**Calculated net spin moment per atom and Fermi velocity of crystals that contain chromium**

Listed below are 10 crystals that contain chromium together with their net spin moment per atom and Fermi velocity, as calculated with LDA (VWN) using FLEUR. Before these calculations, all structures were relaxed with PBE. Unlike the other columns, the mean atomic mass is obtained from the formula rather than from the calculations.

```
crystal  structure  net moment per atom (μB)  mean atomic mass (u)  mean Fermi velocity (×10⁵ m/s)
CrTe     NiAs type                      1.86                  89.8                             3.6
ZrCrN2      P4/mmm                      0.71                  42.8                             5.3
HfCrN2      P4/mmm                      0.70                  64.6                             5.6
TiCrN2      P4/mmm                      0.60                  32.0                             4.2
CrMoN2      P4/mmm                      0.50                  44.0                             3.6
NbCrCN         R3m                      0.42                  42.7                             2.8
CrWN2         P3m1                      0.42                  66.0                             2.6
NbCrSiC     P4/mmm                      0.36                  46.2                             3.2
CrWSiN        Pmm2                      0.00                  69.5                             2.5
CrNi3         R-3m                      0.00                  57.0                             2.2
```

Along TiCrN2 0.60 μB, ZrCrN2 0.71 μB, HfCrN2 0.70 μB, where only one element changes down its group, the net spin moment per atom follows no single direction. In general, a larger net spin moment per atom goes with a higher Fermi velocity, although the trend is not strict. One counterexample is CrTe, whose net spin moment per atom of 1.86 μB is larger than that of HfCrN2 (0.70 μB). Its Fermi velocity of 3.6 ×10⁵ m/s is nevertheless lower than the 5.6 ×10⁵ m/s found for HfCrN2.

Calculations of this kind do not show whether all of these crystals can be made, and some of them exist only on paper.